The following 12 crystals that contain oxygen were calculated with WC in SIESTA, and the table gives their mean nearest-neighbour distance and net spin moment per atom. Mean atomic masses follow from the formula of each crystal and are not results of the calculations.

| crystal | mean nearest-neighbour distance (Å) | net moment per atom (μB) | mean atomic mass (u) |
|---|---|---|---|
| CuSO4 (F-43m) | 1.5634 | 0.17 | 26.6 |
| BeCo3O4 (I-42m) | 1.7459 | 1.06 | 31.2 |
| CaCoO2 (P4/mmm) | 2.0315 | 0.50 | 32.8 |
| NiAs2O6 (P-31m) | 1.8948 | 0.22 | 33.8 |
| TiV2WO8 (Pm) | 1.9115 | 0.26 | 38.5 |
| NiCuO2 (R-3m) | 1.8545 | 0.24 | 38.6 |
| Y3TiO6 (P-62m) | 2.0478 | 0.07 | 41.1 |
| FeWO4 (P2/c) | 1.8974 | 0.67 | 50.6 |
| NiWO4 (P2/c) | 1.8870 | 0.33 | 51.1 |
| Ba2MnCoO5 (P4/mmm) | 2.0933 | 0.66 | 52.1 |
| La6TiVO12 (P-62m) | 2.1149 | 0.12 | 56.2 |
| RuPbO3 (R3m) | 2.0981 | 0.29 | 71.3 |

The net spin moment per atom ranges from 0.07 μB for Y3TiO6 to 1.06 μB for BeCo3O4. No clear relation between the net spin moment per atom and the mean nearest-neighbour distance is apparent in this table. The 3 crystals that contain cobalt have a mean net spin moment per atom of 0.74 μB. For the others the mean is 0.26 μB.